None of the numbers in this table were measured. They are the defect formation energy and density of states near the Fermi level of 13 point defects in crystals that contain titanium, computed with PBEsol in Quantum ESPRESSO.

| crystal | crystal structure | defect | defect formation energy (eV) | DOS within 0.4 eV of the Fermi level (states/eV per atom) |
|---|---|---|---|---|
| Sc2TiAgN4 | P-6m2 | Ti-on-Ag antisite, cell of 32 atoms | -7.17 | 0.16 |
| Zr3TiC4 | Pm-3m | C vacancy (next to 6 Zr), cell of 31 atoms | 1.18 | 0.21 |
| TiSiGeC | P3m1 | Ge interstitial, cell of 37 atoms | 1.08 | 0.22 |
| Hf2Ti2CN3 | R-3m | C vacancy, cell of 31 atoms | 1.19 | 0.32 |
| ZrTiN2 | R-3m | B interstitial, cell of 33 atoms | 4.28 | 0.32 |
| TiTaWC3 | Imm2 | C vacancy (site 3 of 3), cell of 29 atoms | 0.06 | 0.36 |
| TiBeNi2 | P4/mmm | Ni-on-Ti antisite, cell of 32 atoms | -0.39 | 0.64 |
| Ti5Ge3 | P6_3/mcm | O interstitial, cell of 33 atoms | -5.69 | 0.69 |
| Ti5Re24 | I-43m | Ti vacancy (next to 15 Re and 1 Ti), cell of 28 atoms | 2.66 | 0.75 |
| Ti3Co3SiGe2 | P-6 | Ge vacancy (next to 6 Co and 3 Ti), cell of 26 atoms | 2.82 | 0.80 |
| ZrTi2 | P6/mmm | Ti-on-Zr antisite, cell of 36 atoms | -0.01 | 1.15 |
| Ti2Ni | antifluorite | Ni-on-Ti antisite, cell of 24 atoms | -0.36 | 1.42 |
| TiMo | CsCl type | Ti-on-Mo antisite, cell of 32 atoms | 0.13 | 1.45 |

No crystal here exceeds the Ti-on-Mo antisite in TiMo in density of states near the Fermi level, which reaches 1.45 states/eV per atom, and none falls below the Ti-on-Ag antisite in Sc2TiAgN4, at 0.16 states/eV per atom. In this table, the density of states near the Fermi level and the defect formation energy show no clear relation to each other. If we separate the 4 crystals that contain carbon from the rest, the mean density of states near the Fermi level comes to 0.28 states/eV per atom for that group and 0.82 states/eV per atom for the others. Each defect here is neutral, and its energy is defined with respect to the pure elements, with which atoms are exchanged.